Table of crystals that contain aluminium with volumes per atom

For 18 crystals that contain aluminium I calculated the volumes per atom with PBE, using VASP 6.6.1, and collected the results in the table below. Unlike the other columns, the mean atomic mass is simply worked out from the formula.

| crystal | structure | mean atomic mass (u) | volume per atom (Å³) |
|---|---|---|---|
| AlIn4Sb5 | I-4 | 109.51 | 35.122 |
| AlIn3Sb3N | R3m | 93.84 | 28.369 |
| Gd2AlCo2As | P4mm | 89.05 | 18.889 |
| AlIn2BiP2 | P3m1 | 87.92 | 28.308 |
| NbAlWC | P6_3mc | 78.93 | 13.983 |
| Al2GaBSb4 | Pm | 77.69 | 26.938 |
| AlIn4BAs5P | Cm | 75.22 | 25.061 |
| Al7Cu3Ir2Ru2 | P4mm | 69.01 | 13.510 |
| Al3Ga2InAs6 | P31m | 65.40 | 24.507 |
| NbAl5CuW | P4/mmm | 59.40 | 15.295 |
| Al3Ga3As4P2 | Pmn2_1 | 54.31 | 22.668 |
| Lu2ScAl9 | P-3m1 | 53.14 | 18.032 |
| AlGaInN3 | Cm | 42.26 | 12.700 |
| TiNbAl4 | F222 | 41.45 | 16.766 |
| AlInB2P4 | R3m | 35.91 | 17.271 |
| AlGa2N3 | Cmc2_1 | 34.74 | 11.377 |
| Sc3Al2N5 | I4/mmm | 25.89 | 10.486 |
| AlB2P3 | Imm2 | 23.59 | 14.421 |

As a rough rule, crystals with a larger volume per atom here also tend to have a higher mean atomic mass, though not in every case. Al3Ga3As4P2 and NbAlWC go against the trend. The volume per atom is larger for Al3Ga3As4P2 (22.668 Å³ versus 13.983 Å³), but the mean atomic mass of Al3Ga3As4P2 (54.31 u) is lower than that of NbAlWC (78.93 u). The 3 crystals that contain antimony have a mean volume per atom of 30.143 Å³, and the rest have a mean of 17.552 Å³.